## Computed values of densities of states near the Fermi level for crystals of space group R3

For 7 crystals of space group R3, the densities of states near the Fermi level were calculated with PBE, using FLEUR, and the results are collected in the following table. The geometries were taken from an earlier relaxation carried out with PBEsol. It should be kept in mind that the mean atomic mass depends only on the formula and is not a computed result.

| crystal | DOS within 0.2 eV of the Fermi level (states/eV per atom) | mean atomic mass (u) |
|---|---|---|
| TaWMoN3 | 0.5 | 84 |
| InAu4Sn | 0.3 | 170 |
| Ni3PtGe4 | 0.4 | 83 |
| Co3RuSi4 | 0.6 | 49 |
| Ni3IrSi4 | 0.3 | 60 |
| Al4Pt3Ir | 0.5 | 111 |
| Fe3PdPt3 | 0.9 | 123 |

Averaged over the 3 crystals that contain platinum, the density of states near the Fermi level comes to 0.6 states/eV per atom, against 0.4 states/eV per atom for the crystals that do not. No clear relation between the density of states near the Fermi level and the mean atomic mass can be seen in this table.